## Calculated formation energy, Drude plasma energy and mean nearest-neighbour distance for crystals of space group C2/m

For 8 crystals of space group C2/m, the formation energy, Drude plasma energy and mean nearest-neighbour distance were calculated with PBE in VASP. The results are given below.

| crystal | formation energy (eV/atom) | Drude plasma energy (eV) | mean nearest-neighbour distance (Å) |
|---|---|---|---|
| ZrHf | 0.00 | 3.9 | 3.1422 |
| ZrTi | 0.05 | 3.6 | 2.9850 |
| HfTi | 0.04 | 3.7 | 2.9749 |
| PdPtTe4 | -0.36 | 4.5 | 2.7234 |
| RhRu | 0.03 | 8.4 | 2.6755 |
| Zn2Ni3Pt | -0.23 | 3.3 | 2.5646 |
| AlNi5 | -0.27 | 4.3 | 2.4975 |
| ZrBe | 0.02 | 3.4 | 2.4896 |

No consistent trend links the Drude plasma energy to the formation energy across these crystals. RhRu shows the highest Drude plasma energy in the table (8.4 eV). The lowest Drude plasma energy belongs to Zn2Ni3Pt (3.3 eV).